### Films that contain scandium: electron affinity, band gap and ionisation energy

The table below gives calculated values of the electron affinity, band gap and ionisation energy for 8 films that contain scandium. All calculations used rev-vdW-DF2 as implemented in CP2K 2026.2. The crystal structures used here had previously been relaxed with PBEsol.

\begin{tabular}{lrrrrr}
\hline
crystal & crystal structure & film & electron affinity (eV) & band gap (eV) & ionisation energy (eV) \\
\hline
ScCuSe2(110) & I-42d & 8.0 Å & 5.1 & 0.88 & 5.94 \\
MgScSe2I(100) & I-4m2 & 8.5 Å & 4.5 & 0.75 & 5.28 \\
Sc3In2N5(100) & C2/m & 18.6 Å & 3.9 & 0.18 & 4.08 \\
Sc2InN3(10-10) & P-3m1 & 11.2 Å & 3.7 & 0.20 & 3.94 \\
ScInN2(010) & Cm & 8.9 Å & 3.5 & 1.22 & 4.72 \\
Sc4InN5(001) & I4/m & 6.8 Å & 3.0 & 1.21 & 4.18 \\
CaScTlN2(11-20) & R3m & 5.1 Å & 2.9 & 1.06 & 3.93 \\
ScAlN2(010) & Cm & 15.4 Å & 2.3 & 1.88 & 4.15 \\
\hline
\end{tabular}

Across the table, band gap and electron affinity broadly move in opposite directions. One departure from this trend involves ScCuSe2(110) and Sc3In2N5(100): although the band gap of ScCuSe2(110) is larger (0.88 eV versus 0.18 eV), its electron affinity, 5.1 eV, is larger than that of Sc3In2N5(100), 3.9 eV. Likewise, ScInN2(010) shows a larger band gap than CaScTlN2(11-20) (1.22 eV and 1.06 eV, respectively) but an electron affinity that is larger (3.5 eV against 2.9 eV). The band gap ranges from 0.18 eV for Sc3In2N5(100) to 1.88 eV for ScAlN2(010).